This table gives calculated effective electron mass and band gap for 8 crystals of space group P2/m. The method is optB88-vdW, and the program is SIESTA 5.4.2.

| crystal | electron mass (mₑ) | band gap (eV) |
|---|---|---|
| TiSi3O8 | 1.12 | 1.219 |
| GeSnPb2Cl8 | 0.52 | 2.571 |
| PtSnS4 | 0.50 | 0.640 |
| CaMgCd2Cl8 | 0.45 | 3.740 |
| Y6ScInN8 | 0.24 | 0.531 |
| Bi4TeSe2S3 | 0.16 | 0.471 |
| Bi2SeS2 | 0.15 | 0.320 |
| Cd4SiSnO8 | 0.14 | 0.454 |

TiSi3O8 has the largest effective electron mass in the table, 1.12 mₑ, and Cd4SiSnO8 has the smallest, at 0.14 mₑ. Crystals with a larger effective electron mass mostly have a larger band gap as well. The tendency does not hold for TiSi3O8 and CaMgCd2Cl8. The effective electron mass of TiSi3O8 is larger (1.12 mₑ against 0.45 mₑ), but its band gap is smaller (1.219 eV against 3.740 eV).